# Computed mean nearest-neighbour distance, minimum direct gap and density of crystals of space group R3m that contain fluorine

Here are 15 crystals of space group R3m that contain fluorine with their mean nearest-neighbour distance, minimum direct gap and density, calculated with PBEsol using Quantum ESPRESSO 7.5. Keep in mind that the mean atomic mass comes from the formula, not from the calculations.

| crystal | mean nearest-neighbour distance (Å) | mean atomic mass (u) | minimum direct gap (eV) | density (g/cm³) |
|---|---|---|---|---|
| LiZn5O3F5 | 1.98 | 34 | 1.9 | 4.982 |
| LiMg5O3F5 | 1.99 | 19 | 4.0 | 2.909 |
| CaTiO2F2 | 2.07 | 26 | 2.9 | 3.939 |
| CaHfO2F2 | 2.14 | 48 | 4.7 | 6.625 |
| CaZrO2F2 | 2.16 | 34 | 4.2 | 4.575 |
| SrPbNF | 2.42 | 82 | 1.5 | 6.823 |
| CsS3F | 2.44 | 50 | 1.7 | 2.383 |
| Sr2ClF3 | 2.49 | 45 | 5.9 | 3.785 |
| SrCaNF | 2.49 | 40 | 1.9 | 3.986 |
| Pb2ClF3 | 2.52 | 84 | 3.9 | 6.846 |
| NaAgBrF | 2.52 | 57 | 1.2 | 5.060 |
| RbLiBrF | 2.62 | 48 | 4.1 | 3.636 |
| BaCaBr2F2 | 2.63 | 63 | 4.7 | 4.055 |
| BaSrNF | 2.64 | 64 | 1.5 | 5.242 |
| BaCaI2F2 | 2.71 | 78 | 3.4 | 4.497 |

On the whole, the mean atomic mass rises with the mean nearest-neighbour distance in this table. Compare RbLiBrF with SrPbNF. The mean nearest-neighbour distance of RbLiBrF is larger (2.62 Å against 2.42 Å), and still its mean atomic mass of 48 u is lower than that of SrPbNF, which is 82 u. Another case is BaSrNF, which has a larger mean nearest-neighbour distance than Pb2ClF3 (2.64 Å vs. 2.52 Å) and still ends up with a lower mean atomic mass: 64 u, compared with 84 u for Pb2ClF3.